The table lists the elastic constant C11, shear modulus and effective hole mass of 6 crystals of space group P3m1, calculated with optB88-vdW in SIESTA.

\begin{tabular}{lrrr}
\hline
crystal & C11 (GPa) & shear modulus (GPa) & hole mass (mₑ) \\
\hline
YAlN2 & 192 & 40.2 & 1.710 \\
ZnBeS2 & 125 & 38.2 & 0.555 \\
YScAlN3 & 355 & 117.8 & 0.432 \\
Ga3InSe2S2 & 81 & 17.0 & 0.222 \\
ZnBeTeSe & 98 & 31.1 & 0.333 \\
Zn6Te2Se3S & 102 & 23.2 & 0.218 \\
\hline
\end{tabular}

Effective hole mass and shear modulus mostly rise together here. One exception: YAlN2 has a larger effective hole mass than YScAlN3 (1.710 mₑ against 0.432 mₑ), while its shear modulus is lower (40.2 GPa against 117.8 GPa).

Mean effective hole mass: 0.258 mₑ for the 3 crystals that contain selenium, 0.899 mₑ for the rest. The effective hole mass ranges from 0.218 mₑ for Zn6Te2Se3S to 1.710 mₑ for YAlN2.